# Density and mean nearest-neighbour distance, computed for crystals that contain arsenic

Calculations with PW91 in VASP gave the density and mean nearest-neighbour distance of 10 crystals that contain arsenic shown in the table. The mean atomic mass listed for each crystal follows directly from its formula.

| crystal | mean atomic mass (u) | density (g/cm³) | mean nearest-neighbour distance (Å) |
|---|---|---|---|
| TaAs2 (C2/m) | 110.26 | 9.93 | 2.627 |
| NiAs2 (Pa-3) | 69.51 | 7.08 | 2.410 |
| GaAs (NiAs type) | 72.32 | 6.04 | 2.711 |
| Ga3InSb2As2 (P3m1) | 89.67 | 5.24 | 2.600 |
| GaInAs2 (P3m1) | 83.60 | 5.21 | 2.555 |
| Al2InAsN4 (P-42m) | 37.47 | 4.76 | 1.988 |
| AlGa2As3 (I-4m2) | 65.20 | 4.58 | 2.483 |
| Al2GaSb2As (Imm2) | 73.69 | 4.39 | 2.561 |
| GaAl3As4 (P-43m) | 56.29 | 3.97 | 2.482 |
| Al2AsP (P-4m2) | 39.96 | 3.00 | 2.417 |

In most cases, the higher the mean atomic mass, the larger the mean nearest-neighbour distance. One exception: mean atomic mass is 69.51 u for NiAs2 and 56.29 u for GaAl3As4, while mean nearest-neighbour distance is 2.410 Å for NiAs2 and 2.482 Å for GaAl3As4, so the mean nearest-neighbour distance of NiAs2 is smaller despite its higher mean atomic mass. Mean nearest-neighbour distance: maximum 2.711 Å for GaAs, minimum 1.988 Å for Al2InAsN4.